**Notes on mean nearest-neighbour distance, formation energy and minimum optical phonon frequency of crystals that contain aluminium**

I used SevenNet with SevenNet-l3i5 to calculate the mean nearest-neighbour distance, formation energy and minimum optical phonon frequency of the 11 crystals that contain aluminium in this table.

| crystal | mean nearest-neighbour distance (Å) | formation energy (eV/atom) | min. optical phonon at Γ (cm⁻¹) |
|---|---|---|---|
| AlCu2Ag (P3m1) | 2.5463 | -0.081 | 29.90 |
| BaCa3Nb2Al2O12 (I4mm) | 2.0795 | -2.850 | -167.86 |
| AlInS3 (R32) | 2.4774 | -0.752 | 74.16 |
| HfAl2Cu2SnO8 (Imm2) | 1.9815 | -1.986 | 46.55 |
| Ba3NbAlO7 (I4mm) | 2.1605 | -2.790 | -33.47 |
| TaAlGe2O6 (P4/mmm) | 2.0316 | -1.937 | -305.90 |
| AlGaCo (half-Heusler) | 2.4547 | -0.288 | 189.68 |
| Al3Ga2CuO8 (Cm) | 1.8408 | -2.206 | -42.55 |
| AlIn5N6 (Cm) | 2.0847 | -0.163 | 87.34 |
| Al4Ni3 (C2/m) | 2.3949 | -0.479 | 118.33 |
| Al4CoNi2Cu (Pmmm) | 2.4957 | -0.564 | 85.08 |

The formation energy ranges from -2.850 eV/atom for BaCa3Nb2Al2O12 to -0.081 eV/atom for AlCu2Ag. Sorting by minimum optical phonon frequency roughly sorts by formation energy too, since higher minimum optical phonon frequencies tend to come with higher formation energies. Ba3NbAlO7 and TaAlGe2O6 go against this. Ba3NbAlO7 has the higher minimum optical phonon frequency of the two, -33.47 cm⁻¹ compared with -305.90 cm⁻¹, but its formation energy, -2.790 eV/atom, is lower than the -1.937 eV/atom of TaAlGe2O6. Averaged over the 5 crystals that contain oxygen, the formation energy is -2.354 eV/atom. For the rest it is -0.388 eV/atom. Reading the phonon table: any frequency given with a minus sign is really an imaginary one. A structure with such a mode is not stable in this form. Calculations of this kind leave open whether all these crystals can be made. Some of them exist only on paper.